We calculate the onset of strong absorption, refractive index at 193 nm, extinction coefficient at 193 nm and extinction coefficient at 589 nm of 8 crystals that contain tin with r2SCAN (shifted to the HSE06 gap) in VASP 6.6.1 and collect the values in the table below.

| crystal | onset of absorption above 10 per μm (eV) | refractive index at 193 nm | extinction coefficient at 193 nm | extinction coefficient at 589 nm |
|---|---|---|---|---|
| SrCaSn2O6 (P4/mmm) | 5.5 | 2.2 | 0.2 | 0.00 |
| ZrSnPb2O6 (P4/mmm) | 4.5 | 2.5 | 1.3 | 0.00 |
| Ag2HgSnSe2S2 (C2) | 2.0 | 2.3 | 1.4 | 0.56 |
| CdSnP2 (P-4m2) | 1.9 | 1.8 | 2.6 | 0.70 |
| Ca12Si3SnO4 (Im-3m) | 0.7 | 1.0 | 1.5 | 1.39 |
| Ca6SiSnO2 (P4/mmm) | 0.7 | 1.1 | 1.5 | 1.42 |
| Ca12SiSn3O4 (Im-3m) | 0.6 | 1.2 | 1.6 | 1.46 |
| Ca3SnO (Pm-3m) | 0.6 | 1.2 | 1.7 | 1.50 |

Ca12Si3SnO4 shows the lowest refractive index at 193 nm, 1.0, and ZrSnPb2O6 the highest, 2.5. A higher refractive index at 193 nm tends to go with a lower extinction coefficient at 589 nm. Ca3SnO and Ca12Si3SnO4 go against this tendency: Ca3SnO has the higher refractive index at 193 nm (1.2 against 1.0), yet its extinction coefficient at 589 nm is higher (1.50 against 1.39).